# Effective electron mass, mean nearest-neighbour distance and band gap of crystals that contain silicon

The table below lists the effective electron mass, mean nearest-neighbour distance and band gap of 13 crystals that contain silicon, all calculated with HSE06 in VASP.

| crystal | structure | electron mass (mₑ) | mean nearest-neighbour distance (Å) | band gap (eV) |
|---|---|---|---|---|
| Ag2HgSiTe3Se | Cm | 0.1 | 2.5279 | 0.87 |
| Ag2HgSiTe3S | Cm | 0.1 | 2.4581 | 1.12 |
| Au2HgSiTe3S | Cm | 0.2 | 2.4492 | 0.84 |
| Cu2HgSiTe3S | Cm | 0.2 | 2.4128 | 0.92 |
| LiCdAgSiSe4 | I-4 | 0.2 | 2.4102 | 2.11 |
| Be2SiSnSbAs3 | P1 | 0.3 | 2.3359 | 0.92 |
| ZnSiAs2 | I-42d | 0.3 | 2.3873 | 1.82 |
| Al2InSi3C3N3 | P31m | 0.4 | 1.8594 | 4.10 |
| ZnSiAsP | P-4 | 0.4 | 2.3260 | 1.90 |
| SnSiO4 | P6_3mc | 0.5 | 1.6551 | 5.02 |
| SiO2 | I-42d | 0.6 | 1.6091 | 7.59 |
| Ca2SiO4 | I4/mmm | 0.6 | 1.9433 | 6.15 |
| TiSiO4 | P6_3mc | 2.7 | 1.6458 | 5.93 |

Crystals with a larger mean nearest-neighbour distance mostly have a smaller effective electron mass. Ca2SiO4 and SnSiO4 depart from this pattern. The mean nearest-neighbour distance is larger for Ca2SiO4 (1.9433 Å) than for SnSiO4 (1.6551 Å), yet the effective electron mass of Ca2SiO4, at 0.6 mₑ, is larger than the 0.5 mₑ found for SnSiO4.